## Gap between filled and empty levels and maximum atomic spin moment of point defects in crystals that contain oxygen

The table contains 14 point defects in crystals that contain oxygen. For each crystal it shows the gap between filled and empty levels and maximum atomic spin moment, calculated with HLE17 in VASP 6.6.1. Before these calculations, the structures had been relaxed with r2SCAN, which is a different method.

| crystal | crystal structure | defect | gap between filled and empty levels (eV) | max. spin moment of an atom (μB) |
|---|---|---|---|---|
| Ta2O5 | C2/c | Mn-doped, cell of 28 atoms | 0.84 | 2.61 |
| WO3 | P4/nmm | 25% Fe | 0.00 | 1.70 |
| V2O5 | Pmmn | P-doped, cell of 28 atoms | 0.00 | 1.66 |
| Ni2SiO4 | spinel | 3.12% C | 1.27 | 1.60 |
| LaTaO4 | Cmc2_1 | Ba-doped, cell of 24 atoms | 0.66 | 0.52 |
| Cu2O | Pn-3m | Sb-doped, cell of 24 atoms | 0.08 | 0.47 |
| SrO2 | Cmcm | La-doped, cell of 36 atoms | 2.13 | 0.46 |
| BeO | wurtzite | middle pair of P dopants, cell of 32 atoms | 1.47 | 0.39 |
| Ag3SeNO3 | R3c | P-doped, cell of 32 atoms | 0.00 | 0.38 |
| TiO2 | I4_1/amd | Au-doped, cell of 30 atoms | 0.61 | 0.34 |
| AlCuO2 | P6_3/mmc | Pt-doped, cell of 32 atoms | 0.00 | 0.33 |
| CdSiSnO5 | C2/c | In-doped, cell of 32 atoms | 0.35 | 0.26 |
| YCuO2 | R-3m | Cd-doped, cell of 28 atoms | 0.32 | 0.23 |
| MgTiO3 | R3c | Sb-doped, cell of 40 atoms | 0.00 | 0.21 |

Of all crystals in the table, Mn-doped Ta2O5 has the largest maximum atomic spin moment and Sb-doped MgTiO3 the smallest. The gap between filled and empty levels does not follow the maximum atomic spin moment in any clear way for these crystals.